## Results for films that contain indium: electron affinity, ionisation energy, mean nearest-neighbour distance and minimum direct gap

We calculated the electron affinity, ionisation energy, mean nearest-neighbour distance and minimum direct gap of 8 films that contain indium with PBEsol, using Quantum ESPRESSO. The results are collected in the table.

```
crystal	crystal structure	film	electron affinity (eV)	ionisation energy (eV)	mean nearest-neighbour distance (Å)	minimum direct gap (eV)
Sc2AlIn3N6(010)	–	10 Å, N at the surface	3.589	4.00	2.120	0.41
AgInTe2(11-20)	R3m	4.6 Å	3.876	5.45	2.712	1.59
AlIn2P3(010)	Cc	12.2 Å	4.240	5.40	2.410	1.50
In4AsP2N(11-20)	R3m	8.1 Å	4.457	5.21	2.381	0.76
In5Sb2As3(11-20)	R3m	6.6 Å	4.513	4.78	2.670	0.56
Ga5In2N7(110)	–	11 Å, In at the surface	4.532	4.75	1.957	0.22
InN(110)	zinc blende	7.1 Å	4.690	5.32	2.098	0.65
Ga2InN3(100)	Cmc2_1	14.9 Å	4.950	6.11	1.951	1.17
```

The electron affinity was largest for Ga2InN3(100) (4.950 eV) and smallest for Sc2AlIn3N6(010) (3.589 eV). Crystals with a larger mean nearest-neighbour distance mostly had a smaller electron affinity, though not in every case. An exception to this was found in In5Sb2As3(11-20) compared with Sc2AlIn3N6(010): 2.670 Å against 2.120 Å for the mean nearest-neighbour distance, which is larger for In5Sb2As3(11-20), but 4.513 eV against 3.589 eV for the electron affinity, which is larger for In5Sb2As3(11-20). Sc2AlIn3N6(010) and InN(110) were close in mean nearest-neighbour distance, at 2.120 Å and 2.098 Å, yet far apart in electron affinity, at 3.589 eV and 4.690 eV.